**The band gaps of crystals of space group Cmc2_1 that contain nitrogen**

For 6 crystals of space group Cmc2_1 that contain nitrogen, the band gaps were calculated with HSE06, using VASP 6.6.1. The results are collected in the table that follows. The mean atomic mass in the table is not a result of the calculations. It follows directly from the chemical formula.

| crystal | mean atomic mass (u) | band gap (eV) |
|---|---|---|
| Zn2GaNO2 | 41.1 | 2.609 |
| Mg2SbN3 | 35.4 | 2.780 |
| TaZn2N3 | 59.0 | 3.587 |
| Mg2PN3 | 20.3 | 5.131 |
| HC2N3 | 11.2 | 6.130 |
| Si2N2O | 20.0 | 6.618 |

The spread in band gap is bounded by Zn2GaNO2, at 2.609 eV, and Si2N2O, at 6.618 eV. As a rule, though not without exceptions, the mean atomic mass falls as the band gap rises. One departure from the rule concerns TaZn2N3 and Zn2GaNO2. Although TaZn2N3 has the larger band gap (3.587 eV, compared with 2.609 eV), its mean atomic mass of 59.0 u is higher than the 41.1 u of Zn2GaNO2.